## Point defects in crystals that contain titanium: density of states near the Fermi level and maximum atomic spin moment

The table below gives density of states near the Fermi level and maximum atomic spin moment for 6 point defects in crystals that contain titanium, all calculated with LAK using VASP 6.6.1. I used structures that had already been relaxed with PBEsol.

```
crystal	crystal structure	defect	DOS within 0.4 eV of the Fermi level (states/eV per atom)	max. spin moment of an atom (μB)
TiZnPd2	P4/mmm	25% Mn	0.522	4.161
Ti2NbMoN4	P3m1	Nb-on-Ti antisite (site 1 of 2), cell of 32 atoms	0.401	0.404
ZrTi3Cr2N6	P2/m	16.7% C	0.307	2.475
NaTiBrN	R3m	25% S	0.232	0.693
Sr2TiRuO6	I4/m	8.33% F	0.192	1.319
HfTiV2O8	Pm	12.5% Cl	0.119	1.648
```

I looked for a link between density of states near the Fermi level and maximum atomic spin moment here and did not find a clear one. Averaged over the 3 crystals that contain nitrogen, the maximum atomic spin moment is 1.191 μB, against 2.376 μB for the rest.